Point defects in crystals that contain carbon: outward shift of the neighbours, defect formation energy and density of states near the Fermi level

Calculations with r2SCAN in the unnamed code were performed for 6 point defects in crystals that contain carbon, and the resulting outward shift of the neighbours, defect formation energy and density of states near the Fermi level are collected in the table below.

| crystal | crystal structure | defect | mean outward shift of neighbours (Å) | defect formation energy (eV) | DOS within 0.4 eV of the Fermi level (states/eV per atom) |
|---|---|---|---|---|---|
| Ti3WC2 | Ima2 | Ti-on-W antisite, cell of 24 atoms | 0.0 | −1.01 | 0.6 |
| Zr3CN | R-3 | C-on-N antisite, cell of 30 atoms | 0.0 | 2.03 | 0.6 |
| Zr3C2 | R-3c | Zr vacancy, cell of 29 atoms | 0.2 | 3.78 | 0.6 |
| Ti8C5 | R-3m | C vacancy (site 3 of 3), cell of 25 atoms | 0.1 | 0.02 | 0.6 |
| Hf2CO | R-3m | Hf vacancy, cell of 27 atoms | 0.1 | 1.81 | 0.2 |
| Si5C3 | P3m1 | Si-on-C antisite (site 2 of 3), cell of 32 atoms | 0.3 | 2.33 | 0.1 |

The highest defect formation energy in the table is found for the Zr vacancy in Zr3C2 (3.78 eV), the lowest for the Ti-on-W antisite in Ti3WC2 (−1.01 eV). As a rule, the crystals with the larger outward shift of the neighbours are also those with the higher defect formation energy. An exception is found in the C vacancy in Ti8C5 and the C-on-N antisite in Zr3CN: the C vacancy in Ti8C5 has the larger outward shift of the neighbours of the two (0.1 Å against 0.0 Å), yet its defect formation energy is lower than that of the C-on-N antisite in Zr3CN (0.02 eV against 2.03 eV). The defects are neutral, and their energies refer to atoms exchanged with the pure elements.